# Table of band gaps for crystals of space group P2/m that contain germanium

Here you find calculated band gaps for 7 crystals of space group P2/m that contain germanium. The method is HSE06@PBE, and the program is GPAW. The structures used here come from an earlier relaxation with r2SCAN, which is another method. No calculation is needed for the mean atomic mass. The formula gives it.

| crystal | mean atomic mass (u) | band gap (eV) |
|---|---|---|
| ZrHf2GeO8 | 54.1 | 4.4 |
| Cd4SiGeO8 | 48.5 | 2.3 |
| HfGe3O8 | 43.7 | 3.4 |
| Si3Ge | 39.2 | 1.1 |
| Ge3SnO8 | 38.7 | 3.1 |
| Zr2SiGeO8 | 34.3 | 3.3 |
| SiGe3O8 | 31.2 | 4.2 |

In this table, band gap and mean atomic mass show no clear relation. The band gap is largest for ZrHf2GeO8 (4.4 eV) and smallest for Si3Ge (1.1 eV).